Using SIESTA 5.4.2 with vdW-DF, Young's modulus, elastic constant C44 and Debye temperature were calculated for 6 crystals that contain lithium. The table gives the results.

```json
[
  {"crystal": "LiIn2Ir", "structure": "Heusler", "Young's modulus (GPa)": 82.65, "C44 (GPa)": 55.5, "elastic Debye temperature (K)": 226},
  {"crystal": "LiLaAg", "structure": "P-6m2", "Young's modulus (GPa)": 35.51, "C44 (GPa)": 20.7, "elastic Debye temperature (K)": 177},
  {"crystal": "LiMg", "structure": "P4/mmm", "Young's modulus (GPa)": 40.32, "C44 (GPa)": 31.9, "elastic Debye temperature (K)": 437},
  {"crystal": "LiTaO3", "structure": "R3c", "Young's modulus (GPa)": 185.05, "C44 (GPa)": 69.1, "elastic Debye temperature (K)": 482},
  {"crystal": "Li2TaNbO6", "structure": "R-3", "Young's modulus (GPa)": 229.78, "C44 (GPa)": 105.9, "elastic Debye temperature (K)": 599},
  {"crystal": "LiMg", "structure": "CsCl type", "Young's modulus (GPa)": 44.03, "C44 (GPa)": 32.3, "elastic Debye temperature (K)": 456}
]
```

Crystals with a higher Young's modulus mostly have a higher Debye temperature as well, though not in every case. Compare LiIn2Ir with LiMg (P4/mmm). The Young's modulus of LiIn2Ir is 82.65 GPa, that of LiMg (P4/mmm) 40.32 GPa, and yet the Debye temperature of LiIn2Ir (226 K) is lower than that of LiMg (P4/mmm) (437 K). Between LiLaAg (177 K) and Li2TaNbO6 (599 K) lies the whole spread of Debye temperature in this table.